We calculated the volume per atom and maximum atomic spin moment of 7 crystals that contain antimony with rev-vdW-DF2, using VASP, and collect the results here. The mean atomic mass is not a result of the calculations. It follows directly from the formula.

```
crystal              mean atomic mass (u)  volume per atom (Å³)  max. spin moment of an atom (μB)
VSbS3 (P3m1)                        53.78                 23.05                              1.85
Cr2SbTe2 (P6_3/mmc)                 96.19                 23.70                              2.81
Mn2SbBr (R3m)                       77.89                 22.47                              3.02
FeBiSbTe4 (R3m)                    128.14                 29.82                              3.04
FeSbO3 (P4mm)                       45.12                 12.77                              3.70
MnBeSbCl (Cm)                       55.29                 20.63                              3.98
Mn2Sb2O5 (P-3m1)                    48.15                 13.66                              4.39
```

The mean atomic mass and the volume per atom tend to move in the same direction here, so crystals with a higher mean atomic mass generally have a larger volume per atom. One exception is Mn2SbBr, with a mean atomic mass of 77.89 u and a volume per atom of 22.47 Å³, compared with VSbS3, with a mean atomic mass of 53.78 u and a volume per atom of 23.05 Å³. Its mean atomic mass is higher, but its volume per atom is smaller. The volume per atom is largest for FeBiSbTe4, with 29.82 Å³, and smallest for FeSbO3, with 12.77 Å³.